Calculations with PBE in SIESTA 5.4.2 gave the mean nearest-neighbour distance and work function shown here. The table contains 8 films with (10-10) faces.

| crystal | crystal structure | film | mean nearest-neighbour distance (Å) | work function (eV) |
|---|---|---|---|---|
| PtPb(10-10) | – | 11 Å, Pb at the surface | 2.81 | 3.80 |
| Zn(10-10) | hcp | 9.2 Å | 2.64 | 3.56 |
| InCuAuSn(10-10) | – | 7 Å, In at the surface | 2.66 | 3.65 |
| LiAuSn(10-10) | P6_3/mmc | 12.3 Å | 2.83 | 4.49 |
| CuPt(10-10) | R-3m | 5.5 Å | 2.60 | 5.03 |
| W3Mo3Ge4P2(10-10) | – | 8 Å, P at the surface | 2.50 | 4.55 |
| Hf2TiCN2(10-10) | P-3m1 | 11.0 Å | 2.12 | 3.30 |
| Ge3Sn3Cl2(10-10) | – | 11 Å, H-capped, Cl at the surface | 2.46 | 5.77 |

These data show no clear dependence of the mean nearest-neighbour distance on the work function. The mean nearest-neighbour distance ranges from 2.12 Å for Hf2TiCN2(10-10) to 2.83 Å for LiAuSn(10-10).